**Table of volumes per atom: crystals of space group Pmmn**

Calculated with PET-OMAD-S in UPET 0.3.1, the volumes per atom of 9 crystals of space group Pmmn are collected in the table below. The mean atomic mass column is derived from each formula rather than computed.

| crystal | volume per atom (Å³) | mean atomic mass (u) |
|---|---|---|
| MgZnO2 | 9.543 | 30.4 |
| MgCdO2 | 11.254 | 42.2 |
| MgHgO2 | 12.081 | 64.2 |
| Ni3Sn | 12.406 | 73.7 |
| YInN2 | 13.379 | 57.9 |
| PdRh | 14.001 | 104.7 |
| PdIr | 14.234 | 149.3 |
| CdSnSbBr | 27.265 | 108.2 |
| K3AuGe4 | 29.620 | 75.6 |

The volume per atom ranges from 9.543 Å³ for MgZnO2 to 29.620 Å³ for K3AuGe4. Where the mean atomic mass is higher, the volume per atom is usually larger too. PdIr and K3AuGe4 run against this tendency: PdIr has the higher mean atomic mass (149.3 u against 75.6 u), yet its volume per atom is smaller, 14.234 Å³ against 29.620 Å³. In the series MgZnO2 9.543 Å³, MgCdO2 11.254 Å³, MgHgO2 12.081 Å³, one element moves down a group, and the volume per atom rises at each step.